Table of volume per atom and density for crystals of space group P3m1

The table lists 10 crystals of space group P3m1 together with their volume per atom and density, as calculated with r2SCAN in VASP.

| crystal | volume per atom (Å³) | density (g/cm³) |
|---|---|---|
| AgPtRu2 | 14.86 | 14.111 |
| CoRuMo2 | 14.13 | 10.338 |
| VMoAs2 | 15.63 | 7.880 |
| ZrHfSiO6 | 9.87 | 7.360 |
| Zr3Nb3C4 | 14.56 | 6.848 |
| InB2Sb3 | 23.67 | 5.867 |
| MgCu3O4 | 11.38 | 5.089 |
| In2BAsP2 | 21.83 | 4.783 |
| SiGeSn | 25.74 | 4.719 |
| KYMgH6 | 10.67 | 2.740 |

We see no clear relation between the volume per atom and the density in this table. Mean atomic mass (u) divided by volume per atom (Å³) gives the density, and a factor of 1.6605 turns that into g/cm³. The density is highest for AgPtRu2 and lowest for KYMgH6, with values of 14.111 g/cm³ and 2.740 g/cm³.